The table lists the formation energy and mean nearest-neighbour distance of 19 crystals that contain aluminium. All values were calculated with MS-PBEl in VASP.

<table>
<tr><th>crystal</th><th>formation energy (eV/atom)</th><th>mean nearest-neighbour distance (Å)</th></tr>
<tr><td>TaAl3 (I4/mmm)</td><td>-0.3131</td><td>2.722</td></tr>
<tr><td>AlGa2Cu3O6 (C2/m)</td><td>-1.5051</td><td>1.899</td></tr>
<tr><td>AlPd4 (I4/m)</td><td>-0.5493</td><td>2.713</td></tr>
<tr><td>TiNbAl4 (Amm2)</td><td>-0.3971</td><td>2.730</td></tr>
<tr><td>NbAlN2 (P3m1)</td><td>-0.7956</td><td>1.948</td></tr>
<tr><td>TaVAl6 (P4/mmm)</td><td>-0.3028</td><td>2.695</td></tr>
<tr><td>NbAl3 (I4/mmm)</td><td>-0.4364</td><td>2.720</td></tr>
<tr><td>TaNbAl6 (P4/nmm)</td><td>-0.3758</td><td>2.721</td></tr>
<tr><td>Zr3AlN (Cmcm)</td><td>-0.9910</td><td>2.399</td></tr>
<tr><td>Al4Sb3As (Amm2)</td><td>-0.2564</td><td>2.593</td></tr>
<tr><td>Zr2AlSi2 (Immm)</td><td>-0.7363</td><td>2.584</td></tr>
<tr><td>TaNbAl6 (P4/mmm)</td><td>-0.3755</td><td>2.721</td></tr>
<tr><td>Zr5HfAl2N2 (Amm2)</td><td>-0.9802</td><td>2.392</td></tr>
<tr><td>AlNi4 (I4/m)</td><td>-0.3057</td><td>2.438</td></tr>
<tr><td>Al4CuIr (I422)</td><td>-0.4713</td><td>2.551</td></tr>
<tr><td>AlGa2Ag3O6 (C2/m)</td><td>-1.4258</td><td>1.992</td></tr>
<tr><td>Hf3AlN (Cmcm)</td><td>-0.9321</td><td>2.360</td></tr>
<tr><td>TaAl6Cu (P4/mmm)</td><td>-0.1071</td><td>2.761</td></tr>
<tr><td>AlPt4 (I4/m)</td><td>-0.5038</td><td>2.722</td></tr>
</table>

In most cases, a larger mean nearest-neighbour distance goes with a higher formation energy. AlPt4 and AlNi4 go against this trend. The mean nearest-neighbour distance of AlPt4 is larger (2.722 Å against 2.438 Å). Yet its formation energy is lower: -0.5038 eV/atom against -0.3057 eV/atom. Consider AlNi4 2.438 Å, AlPd4 2.713 Å, AlPt4 2.722 Å. Here one element is replaced by the next one down its group. Each step raises the mean nearest-neighbour distance. The mean nearest-neighbour distance is largest for TaAl6Cu, at 2.761 Å, and smallest for AlGa2Cu3O6, at 1.899 Å.